Sheets that contain zirconium, effective electron mass and band gap

For 7 sheets that contain zirconium, the table gives the effective electron mass and band gap as calculated with GLLB-SC in GPAW. The geometries come from an earlier relaxation with PBE+D3(BJ).

| crystal | form | electron mass (mₑ) | band gap (eV) |
|---|---|---|---|
| ZrGeTe4 | single layer | 0.495 | 1.236 |
| ZrSeS | single layer | 0.449 | 1.466 |
| Zr2PtSnS8 | single layer | 0.427 | 1.726 |
| ZrS2 | 3 layers | 0.541 | 2.070 |
| ZrHf3S8 | single layer | 0.458 | 2.285 |
| ZrBrN | 2 layers | 0.400 | 3.515 |
| ZrHfO4 | 2 layers | 1.635 | 7.506 |

The band gap ranges from 1.236 eV for ZrGeTe4 to 7.506 eV for ZrHfO4. Between the band gap and the effective electron mass there is no clear relation in this data. Of the crystals in the table, 4 contain sulfur. Their mean band gap is 1.887 eV, against 4.086 eV for the remaining ones.